The table below holds 10 crystals that contain titanium. Its columns give the mean nearest-neighbour distance, elastic constant C11 and formation energy. The values come from calculations with SevenNet-l3i5 in SevenNet.

| crystal | mean nearest-neighbour distance (Å) | C11 (GPa) | formation energy (eV/atom) |
|---|---|---|---|
| TiAg (CsCl type) | 2.83 | 99.4 | 0.12 |
| TiAg3 (P6_3/mmc) | 2.87 | 133.3 | 0.10 |
| TiPbN2 (P-6m2) | 2.22 | 139.5 | -0.02 |
| TiNbGe2 (R-3m) | 2.59 | 182.3 | -0.34 |
| Ti3Co5 (Im-3m) | 2.52 | 190.5 | -0.37 |
| Hf3TiC4 (R-3m) | 2.28 | 476.8 | -0.95 |
| Ca2TiRuO6 (P4/mmm) | 2.10 | 277.8 | -2.38 |
| HfTiPb2O6 (P4/mmm) | 2.17 | 281.5 | -2.41 |
| Ba2TiSnO6 (Fm-3m) | 2.20 | 257.5 | -2.65 |
| Sr3ZrTi2O9 (P-3m1) | 2.14 | 277.7 | -3.16 |

The elastic constant C11 and the formation energy tend to move in opposite directions. A higher elastic constant C11 mostly comes with a lower formation energy. Compare Hf3TiC4 with Ba2TiSnO6. The elastic constant C11 of Hf3TiC4 is higher, 476.8 GPa against 257.5 GPa. But the formation energy of Hf3TiC4 is higher, -0.95 eV/atom against -2.65 eV/atom.

The calculations treat all these crystals alike. They do not reveal whether each can be made. Some exist only on paper.